**Crystals that contain sodium, calculated density and Debye temperature**

For 7 crystals that contain sodium, the density and Debye temperature were calculated with PBEsol using VASP. The results are given below.

| crystal | structure | density (g/cm³) | elastic Debye temperature (K) |
|---|---|---|---|
| Na9Sb2P | Immm | 2.75 | 253.0 |
| Na2YTe2F | Cmmm | 4.07 | 243.2 |
| NaAsSe2 | R-3m | 4.69 | 283.5 |
| NaBiTeSe | R3m | 6.25 | 186.5 |
| NaAgCl2 | P4/mmm | 4.03 | 218.7 |
| Na4SiGeO6 | Cm | 2.98 | 452.0 |
| NaGa2TlTe4 | I422 | 6.39 | 170.1 |

Across the table, the density generally falls as the Debye temperature rises. NaAsSe2 and NaAgCl2 run against this tendency: NaAsSe2 has the higher Debye temperature (283.5 K against 218.7 K), yet its density is higher (4.69 g/cm³ against 4.03 g/cm³).

The highest density in the table belongs to NaGa2TlTe4, at 6.39 g/cm³. The lowest density belongs to Na9Sb2P, at 2.75 g/cm³. For the 3 crystals that contain tellurium, the mean density is 5.57 g/cm³. For the remaining crystals it is 3.61 g/cm³.